Using rSCAN in GPAW, we calculated the densities of states near the Fermi level of 12 crystals that contain boron, and the results are listed below. Before these calculations, the crystal structures were relaxed with r2SCAN. The column for mean atomic mass is taken from the formula of each crystal, not from the calculations.

```
crystal            mean atomic mass (u)  DOS within 0.2 eV of the Fermi level (states/eV per atom)
LuB2 (P6/mmm)                        66                                                       0.26
In2BAsP2 (P3m1)                      63                                                       0.05
GaBSbAs (Pmm2)                       69                                                       0.03
ReB2 (Pmmn)                          69                                                       0.27
MoB2 (P6/mmm)                        39                                                       0.48
HfTaB2 (P4/mmm)                      95                                                       0.30
TaB2 (P6/mmm)                        68                                                       0.32
OsB2 (Pmmn)                          71                                                       0.18
BaIr2B2 (I4/mmm)                    109                                                       0.24
NbB2 (P6/mmm)                        38                                                       0.33
Zr2InB (P6_3/mmc)                    77                                                       0.58
LaB6 (Pm-3m)                         29                                                       0.13
```

For density of states near the Fermi level, the extremes are Zr2InB (0.58 states/eV per atom), with the highest value, and GaBSbAs (0.03 states/eV per atom), with the lowest value. For these crystals, mean atomic mass and density of states near the Fermi level do not follow each other in any clear way.